This table lists the ionisation energy, electron affinity and band gap of 18 films that contain gallium, which I calculated with PBE in GPAW.

```
crystal              crystal structure                     film  ionisation energy (eV)  electron affinity (eV)  band gap (eV)
SrGaSiH(11-20)                    P3m1                    4.2 Å                    3.88                     3.2          0.704
Al5Ga5Sb4As6(11-20)                  –  10 Å, Sb at the surface                    4.46                     4.0          0.439
Ga3Sb2As(010)                     Imm2                   12.9 Å                    4.58                     4.2          0.345
Ga2InSb2As(11-20)                 P3m1                    8.8 Å                    4.71                     4.0          0.761
AlGaInSb3(11-20)                  P3m1                    6.7 Å                    4.73                     4.5          0.218
Ga5InAs6(010)                       Cm                   12.4 Å                    4.93                     4.1          0.796
AlGa2Sb3(100)                    I-4m2                    4.4 Å                    4.96                     3.9          1.020
Al3Ga2Sb2As3(010)                   Cm                    8.4 Å                    5.01                     4.0          0.990
AlGa2As3(11-20)                   P3m1                    8.1 Å                    5.11                     4.0          1.121
GaCuTe2(11-20)                    R-3m                    4.0 Å                    5.17                     3.9          1.315
Al3GaAs3P(010)                      Cm                    8.0 Å                    5.25                     4.0          1.215
GaAuTeS(11-20)                     R3m                    8.5 Å                    5.29                     4.2          1.138
GaCuSe2(110)                     I-42d                    6.0 Å                    5.33                     4.6          0.773
LiGaTe2(11-20)                     R3m                    6.6 Å                    5.43                     4.3          1.121
GaAs(001)                         Pa-3                    3.5 Å                    5.49                     3.8          1.702
GaP(11-20)                    wurtzite                    3.9 Å                    5.67                     3.6          2.030
Ga2SeS2(100)                      Imm2                    5.6 Å                    5.92                     4.2          1.711
GaInS3(10-10)                      R32                    3.7 Å                    6.29                     4.5          1.770
```

The ionisation energy ranges from 3.88 eV for SrGaSiH(11-20) up to 6.29 eV for GaInS3(10-10). As a rule, the band gap is larger where the ionisation energy is higher, though not in every case. This does not hold for GaCuSe2(110) and AlGa2As3(11-20): GaCuSe2(110) has the higher ionisation energy of the two, 5.33 eV against 5.11 eV, and still the smaller band gap, 0.773 eV against 1.121 eV.